We report the volume per atom, net spin moment per atom, elastic constant C11 and elastic constant C44 of 7 crystals of three elements, calculated at the PBEsol level with the unnamed plane-wave code.

```
crystal   structure  volume per atom (Å³)  net moment per atom (μB)  C11 (GPa)  C44 (GPa)
Fe4Co3Rh     P4/mmm                 11.54                     2.182     369.27        139
Fe6Ge2B       P-62m                 10.98                     1.388     318.15        125
Mn3AlNi4      Im-3m                 11.77                     1.595     161.53        123
VAlN2         P-4m2                 10.81                     0.404     249.96         92
Al2CuO4      spinel                  9.42                     0.143     232.19         80
MnInGe       P4/nmm                 16.85                     0.744     133.08         52
NiRuGe       P4/nmm                 12.83                     0.207     230.22         37
```

A higher elastic constant C11 mostly goes with a higher elastic constant C44, though not in every case. This does not hold for Al2CuO4 and Mn3AlNi4: Al2CuO4 has the higher elastic constant C11 (232.19 GPa against 161.53 GPa), but its elastic constant C44 is lower (80 GPa against 123 GPa). With 369.27 GPa, the elastic constant C11 of Fe4Co3Rh is the highest in the set. At the other end, MnInGe has 133.08 GPa.